### Mean nearest-neighbour distance and surface energy for a set of films with (100) faces

This table holds 10 films with (100) faces. The mean nearest-neighbour distance and surface energy shown for each were calculated with PET-OMat-S in UPET.

| crystal | crystal structure | film | mean nearest-neighbour distance (Å) | surface energy (J/m²) |
|---|---|---|---|---|
| Al3Ag(100) | C2/m | 14.3 Å | 2.825 | 0.6 |
| LiMnPO4(100) | I-4 | 12.1 Å | 1.678 | 0.6 |
| TiGaSb(100) | Fdd2 | 3.9 Å | 2.634 | 1.0 |
| CaMnFeP2(100) | I-4m2 | 3.8 Å | 2.363 | 1.5 |
| YScInN3(100) | Imm2 | 5.0 Å | 2.218 | 2.2 |
| Sr4BiSb(100) | I4mm | 5.0 Å | 3.326 | 0.3 |
| InAg3(100) | I4/mmm | 8.4 Å | 2.908 | 0.8 |
| Ti2SiGe3(100) | C2 | 4.3 Å | 2.621 | 1.1 |
| MgIn3(100) | I4/mmm | 9.2 Å | 3.235 | 0.4 |
| LaSbTe(100) | P4/nmm | 4.4 Å | 3.061 | 0.5 |

Crystals with a higher surface energy mostly have a smaller mean nearest-neighbour distance. There are exceptions, such as Ti2SiGe3(100) and LiMnPO4(100): Ti2SiGe3(100) has the higher surface energy (1.1 J/m² against 0.6 J/m²), yet its mean nearest-neighbour distance is larger (2.621 Å against 1.678 Å). Of all entries, Sr4BiSb(100) has the largest mean nearest-neighbour distance, at 3.326 Å, and LiMnPO4(100) the smallest, at 1.678 Å.